For this report, the volume per atom and formation energy of 9 crystals that contain palladium were calculated with MACE-MPA-0 using MACE, and the results are collected in the following table. Unlike the other columns, the mean atomic mass was not calculated but taken from the formula of each crystal.

| crystal | structure | volume per atom (Å³) | formation energy (eV/atom) | mean atomic mass (u) |
|---|---|---|---|---|
| PdAs2O6 | P-31m | 11.09 | -1.08 | 39.1 |
| Co2Pd | C2/m | 12.65 | 0.08 | 74.8 |
| Co2PdSi6 | Immm | 13.87 | -0.39 | 43.6 |
| NiAuPd2Si4 | Pm | 14.63 | -0.35 | 72.6 |
| Pd3PtSi2Ge2 | Amm2 | 15.05 | -0.45 | 89.5 |
| Cu3AgPd2Sn2 | R3m | 16.04 | -0.13 | 93.6 |
| Co2Pd | P4/mmm | 16.24 | 0.73 | 74.8 |
| AuPd | CsCl type | 16.87 | -0.07 | 151.7 |
| PdBi | P2_1/c | 21.86 | -0.33 | 157.7 |

The volume per atom ranges from 11.09 Å³ for PdAs2O6, which has the smallest volume per atom, up to 21.86 Å³ for PdBi, which has the largest volume per atom. There is a tendency in the table for a higher mean atomic mass to go together with a larger volume per atom, even if not every crystal fits it. One exception can be seen when comparing Co2Pd (C2/m) with NiAuPd2Si4. Although Co2Pd (C2/m) has the higher mean atomic mass (74.8 u against 72.6 u), its volume per atom of 12.65 Å³ is smaller than that of NiAuPd2Si4, which is 14.63 Å³.